# Table of crystals that contain chromium with their computed net spin moment per atom, volume per atom, density and formation energy

The table below lists 10 crystals that contain chromium with their net spin moment per atom, volume per atom, density and formation energy. All of these values come from PBEsol calculations run in the unnamed plane-wave code.

| crystal | net moment per atom (μB) | volume per atom (Å³) | density (g/cm³) | formation energy (eV/atom) |
|---|---|---|---|---|
| CrCoPt2O4 (P-1) | 0.0 | 10.4 | 11.25 | -1.13 |
| CrNi3 (R-3m) | 0.2 | 10.5 | 8.99 | 0.05 |
| LaCrBiO (P4/nmm) | 0.7 | 20.8 | 8.30 | -1.39 |
| MnCr5 (Cmmm) | 0.0 | 11.0 | 7.89 | 0.01 |
| Zr3Nb2Cr3N8 (Pm) | 0.4 | 10.2 | 7.39 | -1.18 |
| CeCrAsS (P4/nmm) | 0.0 | 19.1 | 6.51 | -0.96 |
| Ti3CrCN3 (Cm) | 0.2 | 9.2 | 5.65 | -1.37 |
| Cr2CuO4 (spinel) | 0.7 | 10.0 | 5.49 | -1.63 |
| NaCr3N (P-4m2) | 0.0 | 12.6 | 5.10 | 0.36 |
| NaCr2AgF8 (Immm) | 0.5 | 13.6 | 3.93 | -2.32 |

Sorting by formation energy tells you little about the volume per atom. The two don't follow each other in any obvious way in this set. LaCrBiO (-1.39 eV/atom) and Ti3CrCN3 (-1.37 eV/atom) are close in formation energy. In volume per atom they are clearly apart, at 20.8 Å³ and 9.2 Å³. The volume per atom is largest for LaCrBiO (20.8 Å³) and smallest for Ti3CrCN3 (9.2 Å³).